Below you'll find Poisson's ratio and effective electron mass of 16 crystals of space group Cm, as calculated with PBEsol in VASP 6.6.1.

```
crystal        Poisson's ratio  electron mass (mₑ)
Rb2IBrO6                  0.23                0.54
GaBAsN                    0.23                0.38
Sc2AlGaN4                 0.24                0.38
Al3GaSb3P                 0.27                0.09
Al2GaIn3As3P3             0.28                0.07
Zn3Al3As2PS3              0.28                0.18
GaInN2                    0.30                0.06
ScAlGaInO6                0.31                0.34
MgZn2CdTe4                0.33                0.10
ZnCdSe2                   0.34                0.07
ZnCd3Te2SeS               0.35                0.06
MgCd2Te2Se                0.36                0.10
Mg4Te3Se                  0.36                0.20
Mg2SeS                    0.36                0.22
Cd3HgS4                   0.37                0.08
CuAg2Se3C3N3              0.39                0.45
```

Poisson's ratio and effective electron mass show no clear relation here. Mean Poisson's ratio: 0.36 for the 6 crystals that contain selenium, 0.28 for all the others.